## The electron affinity, ionisation energy and band gap of sheets that contain bismuth as calculated

This table holds calculated electron affinity, ionisation energy and band gap for 8 sheets that contain bismuth. I ran the calculations in VASP at the r2SCAN+rVV10 level. Before the calculations, the crystal structures had been relaxed with r2SCAN+D3(BJ).

| crystal | form | electron affinity (eV) | ionisation energy (eV) | band gap (eV) |
|---|---|---|---|---|
| Bi2Te2S | parallel, Te over Te | 4.5 | 5.533 | 1.028 |
| SrBiS2F | single layer | 4.2 | 5.302 | 1.110 |
| Bi2Sb2Te5Se | single layer | 4.4 | 5.356 | 0.912 |
| Bi2S2O | single layer | 4.0 | 5.112 | 1.143 |
| Bi2Te3 | 3 layers | 4.4 | 5.228 | 0.792 |
| Bi2S3 | 2 layers | 5.3 | 6.373 | 1.101 |
| BiSbTeSe2 | turned 180°, Se over Se | 4.7 | 5.713 | 1.013 |
| Bi2Se3 | single layer | 5.0 | 6.214 | 1.211 |

Of the crystals listed, Bi2S3 has the highest ionisation energy (6.373 eV) and Bi2S2O the lowest ionisation energy (5.112 eV). I find that a larger electron affinity usually goes with a higher ionisation energy here. The tendency does not hold for Bi2Te3 and SrBiS2F. The electron affinity of Bi2Te3 is larger (4.4 eV against 4.2 eV), but its ionisation energy (5.228 eV) is lower than that of SrBiS2F (5.302 eV).